Calculated formation energy, shear modulus and minimum optical phonon frequency for crystals that contain selenium

SIESTA was used with LDA for all entries. The table holds formation energy, shear modulus and minimum optical phonon frequency. It covers 12 crystals that contain selenium.

| crystal | structure | formation energy (eV/atom) | shear modulus (GPa) | min. optical phonon at Γ (cm⁻¹) |
|---|---|---|---|---|
| HfTaSe4 | P2/m | −1.0623 | 36.3 | 78.4 |
| TiSnSe3S | Cm | −0.7875 | 19.1 | 51.2 |
| AlGaSe3 | R32 | −0.6770 | 34.0 | 74.2 |
| NaCuSe | P4/nmm | −0.6073 | 26.7 | 59.0 |
| GaInSe2 | P6_3mc | −0.5049 | 18.4 | 20.6 |
| Bi2Se3 | R-3m | −0.4169 | 29.3 | 48.5 |
| ReSeS | P-3m1 | −0.3925 | 34.0 | 26.2 |
| ZnCdHgSe3 | P3m1 | −0.3896 | 13.6 | 13.0 |
| Zn2TeSe | R3m | −0.3689 | 24.3 | 43.3 |
| GeSeS | P2_1/m | −0.3242 | 25.6 | 85.4 |
| Zn3Te2Se | Imm2 | −0.3222 | 23.9 | 48.6 |
| Hg3SeS2 | P3m1 | −0.3071 | 10.8 | 12.7 |

HfTaSe4 has the highest shear modulus in the table, at 36.3 GPa. Hg3SeS2 has the lowest, at 10.8 GPa. The minimum optical phonon frequency tends to follow the shear modulus. Crystals whose shear modulus is higher mostly have a minimum optical phonon frequency that is higher. Not every pair fits. ReSeS has the higher shear modulus, 34.0 GPa compared with 19.1 GPa for TiSnSe3S. Its minimum optical phonon frequency, 26.2 cm⁻¹, is lower than the 51.2 cm⁻¹ of TiSnSe3S.